# Properties of films that contain lead: density of states near the Fermi level and work function

Listed here are density of states near the Fermi level and work function for 10 films that contain lead. The values were obtained from calculations with PBE in GPAW.

| crystal | crystal structure | film | DOS within 0.2 eV of the Fermi level (states/eV per atom) | work function (eV) |
|---|---|---|---|---|
| Pd2PbAs2(100) | P4/nmm | 6.6 Å | 0.48 | 4.338 |
| SiGe2Pb(11-20) | P3m1 | 10.6 Å | 0.34 | 4.201 |
| LiCuPb(11-20) | P6_3/mmc | 9.3 Å | 0.47 | 4.135 |
| AgPb(110) | CsCl type | 7.8 Å | 0.50 | 4.117 |
| CdRh2Pb3(110) | Fmm2 | 10.0 Å | 0.71 | 4.023 |
| RhPb2(101) | I4/mcm | 11.2 Å | 0.67 | 3.982 |
| K2SiPbTe4(010) | C2/m | 10.5 Å | 0.35 | 3.964 |
| PbBi2Sb(11-20) | – | 9 Å, Pb at the surface | 0.63 | 3.826 |
| PbBi(110) | P4/mmm | 15.0 Å | 0.64 | 3.755 |
| Na2CdPb(110) | F-43m | 5.3 Å | 0.22 | 2.810 |

The highest density of states near the Fermi level in the table is found for CdRh2Pb3(110) (0.71 states/eV per atom), the lowest for Na2CdPb(110) (0.22 states/eV per atom). The density of states near the Fermi level and the work function do not appear to be related in any clear way here.